## Table of minimum direct gaps for crystals that contain titanium

The table lists the minimum direct gaps of 14 crystals that contain titanium, calculated with WC in GPAW. Structures were not relaxed with the method used here but earlier, with LDA. One column is not a calculated result: the mean atomic mass, which is fixed by the formula.

```
crystal             minimum direct gap (eV)  mean atomic mass (u)
TiSi3C4 (P3m1)                         1.08                 22.52
KLaTi2O6 (P4/mmm)                      2.08                 36.97
BaCaTi2O6 (P4/mmm)                     2.15                 36.91
ZrTiPb2O6 (I4mm)                       2.51                 64.95
ZrTiPb2O6 (P4mm)                       1.94                 64.95
Ba2ZrTiO6 (P4mm)                       2.04                 50.97
Ba2ZrTiO6 (Fm-3m)                      2.39                 50.97
Sc2TiSiO7 (Cm)                         4.18                 25.26
BaCaHfTiO6 (I-4)                       2.83                 49.98
Ba2ZrTiO6 (Pmm2)                       2.66                 50.97
Ba2HfTiO6 (Pmm2)                       2.55                 59.70
Sr2ZrTiO6 (Fm-3m)                      2.50                 41.03
Ba2TiSnO6 (Pmm2)                       2.69                 53.72
Sr2ZrTiO6 (P4mm)                       2.33                 41.03
```

Sc2TiSiO7 has the largest minimum direct gap in the table, 4.18 eV, and TiSi3C4 the smallest, 1.08 eV. For these crystals, the minimum direct gap does not follow the mean atomic mass in any clear way.